The table below lists 10 crystals of space group I-4m2 with their Debye temperature and minimum optical phonon frequency. All values were calculated with PBEsol in VASP.

| crystal | elastic Debye temperature (K) | min. optical phonon at Γ (cm⁻¹) |
|---|---|---|
| GaB2P3 | 718.5 | 132 |
| Al3PN2 | 690.7 | 172 |
| YSc2InN4 | 659.9 | 140 |
| Al2Ga2InP5 | 421.0 | 64 |
| Al4GaAs3P2 | 412.5 | 71 |
| GaIn2AsP2 | 301.5 | 54 |
| AlGa2In2Sb5 | 229.1 | 35 |
| In3SbAs2 | 217.5 | 39 |
| KLiZnTe2 | 175.1 | 70 |
| Hg3TeS2 | 144.7 | 17 |

The minimum optical phonon frequency is highest for Al3PN2 (172 cm⁻¹) and lowest for Hg3TeS2 (17 cm⁻¹). On the whole, a higher minimum optical phonon frequency tends to come with a higher Debye temperature. An exception: KLiZnTe2 has a minimum optical phonon frequency of 70 cm⁻¹ and GaIn2AsP2 one of 54 cm⁻¹, so the minimum optical phonon frequency of KLiZnTe2 is higher. Even so, the Debye temperature of KLiZnTe2 (175.1 K) is lower than that of GaIn2AsP2 (301.5 K).